Results for point defects in crystals that contain chlorine: maximum atomic spin moment and gap between filled and empty levels

The table below lists the maximum atomic spin moment and gap between filled and empty levels of 6 point defects in crystals that contain chlorine. All values were calculated with r2SCAN+rVV10 in VASP. The crystal structures used here were relaxed beforehand with PBEsol.

| crystal | crystal structure | defect | max. spin moment of an atom (μB) | gap between filled and empty levels (eV) |
|---|---|---|---|---|
| CrH12IN4Cl2 | C2/m | Br-doped, cell of 40 atoms | 2.942 | 2.831 |
| Cs2BrCl | P4/mmm | O-doped, cell of 32 atoms | 0.713 | 2.083 |
| NaMnCl3 | R-3 | Fe-doped, cell of 30 atoms | 4.516 | 0.909 |
| ZnCl2 | I-42d | Ag-doped, cell of 30 atoms | 0.371 | 0.605 |
| Na3Li3I2Cl4 | P2/m | Cl vacancy (site 2 of 2), cell of 23 atoms | 0.022 | 0.357 |
| LiAgCl2 | R3m | Te-doped, cell of 28 atoms | 0.380 | 0.000 |

The maximum atomic spin moment ranges from 0.022 μB for the Cl vacancy in Na3Li3I2Cl4 to 4.516 μB for Fe-doped NaMnCl3. In this table, a larger gap between filled and empty levels mostly goes along with a larger maximum atomic spin moment. Fe-doped NaMnCl3 and Br-doped CrH12IN4Cl2 are one counterexample. The gap between filled and empty levels of Br-doped CrH12IN4Cl2 (2.831 eV) is larger than that of Fe-doped NaMnCl3 (0.909 eV), but the maximum atomic spin moment of Br-doped CrH12IN4Cl2 (2.942 μB) is smaller than that of Fe-doped NaMnCl3 (4.516 μB).